Calculations with r2SCAN, run in the unnamed plane-wave code, provide the density and volume per atom of the 14 crystals of space group Amm2 listed below.

```
crystal	density (g/cm³)	volume per atom (Å³)
Sc6AlGa3N10	5.1	10.6
HfTaN2	14.5	11.1
Ta6CN5	14.1	11.5
CaTiO3	3.9	11.6
Ga3AlN4	5.2	11.6
ZrTi3Si8	4.3	14.8
Hf3WSi8	8.4	15.6
Cu2AgSn	9.3	15.8
MgTa2O6	5.2	17.0
GaAl3As4	4.1	22.9
Ag5PS4I2	5.4	24.3
GaInAs2	5.4	25.5
MgZnCd2Se4	4.9	26.6
La2ZnSi	5.8	26.7
```

Within this set, the volume per atom does not follow the density in any recognizable way. The density follows directly from two quantities: the mean atomic mass and the volume per atom. Their quotient, in u per Å³, becomes a density in g/cm³ when multiplied by 1.6605. Among the crystals in the table, La2ZnSi has the largest volume per atom, at 26.7 Å³, while Sc6AlGa3N10 has the smallest, at 10.6 Å³. Not every crystal considered here is necessarily one that can be made, because calculations of this kind do not show this, and some exist only on paper.